For this exercise we computed the distance to the site's neighbours, change in volume per atom and maximum atomic spin moment of 10 point defects in crystals that contain iron with PBEsol, using VASP 6.6.1, and collected the results in the following table.

| crystal | crystal structure | defect | mean distance to neighbours (Å) | change in volume (%) | max. spin moment of an atom (μB) |
|---|---|---|---|---|---|
| FeCo3Ni3Pt | P-4m2 | Mn-doped, cell of 32 atoms | 2.56 | 0.481 | 2.99 |
| FeNi | C2 | 16.7% Co | 2.47 | -0.687 | 2.60 |
| Fe2P | P-62m | 8.33% Ni | 2.65 | -0.039 | 2.14 |
| Fe | bcc | 6.25% Mn | 2.40 | -0.261 | 2.32 |
| Fe6CoPt | P4/mmm | 8.33% Mn | 2.54 | 0.094 | 2.65 |
| BaFe2S4 | P6_322 | Co-doped, cell of 28 atoms | 2.12 | -0.942 | 2.65 |
| AlFeBi2O6 | R3 | Mg-doped, cell of 40 atoms | 2.06 | 0.873 | 3.94 |
| MnFeNi5Pt | P4/mmm | 10% Li | 2.53 | 0.436 | 3.32 |
| FeSi | P2_13 | 12.5% Co | 2.52 | -0.044 | 0.20 |
| FeRh | CsCl type | Ir-doped, cell of 32 atoms | 2.57 | 0.215 | 3.13 |

Of all the crystals here, Mg-doped AlFeBi2O6 has the largest maximum atomic spin moment (3.94 μB), while FeSi with 12.5% Co has the smallest (0.20 μB). Crystals with a larger change in volume per atom tend to have a larger maximum atomic spin moment as well. Not every pair follows the trend. Compare Fe2P with 8.33% Ni and Co-doped BaFe2S4: the change in volume per atom is -0.039 % for Fe2P with 8.33% Ni and -0.942 % for Co-doped BaFe2S4, while the maximum atomic spin moment is 2.14 μB and 2.65 μB, so here the maximum atomic spin moment is smaller for the crystal whose change in volume per atom is larger.